All values in this table were calculated with SevenNet-l3i5, using SevenNet. It covers the formation energy, shear modulus, longitudinal speed of sound and elastic constant C13 of 7 crystals that contain selenium.

```
crystal              formation energy (eV/atom)  shear modulus (GPa)  longitudinal speed of sound (km/s)  C13 (GPa)
Sc3AgAs2Se2 (P-4m2)                       −0.88                  8.2                                3.71       40.0
GeSnTeSe (R3m)                            −0.27                 14.6                                3.03       25.2
Zn2Hg2SeS3 (P3m1)                         −0.42                 16.6                                3.52       37.2
LiGa2CuSe4 (I-4)                          −0.70                 19.1                                3.84       36.4
Al3GaSe6 (R-3)                            −0.68                 21.9                                4.16       25.0
Sc4Se3O3 (R32)                            −2.34                 26.0                                5.46       67.8
Al4SeCN2 (I-42m)                          −0.76                 60.5                                7.79      120.0
```

The formation energy ranged from −2.34 eV/atom for Sc4Se3O3 to −0.27 eV/atom for GeSnTeSe. A higher elastic constant C13 mostly went together with a lower formation energy. The trend did not hold for GeSnTeSe compared with Al3GaSe6. Although GeSnTeSe had the higher elastic constant C13 (25.2 GPa versus 25.0 GPa), its formation energy (−0.27 eV/atom) was higher than that of Al3GaSe6 (−0.68 eV/atom).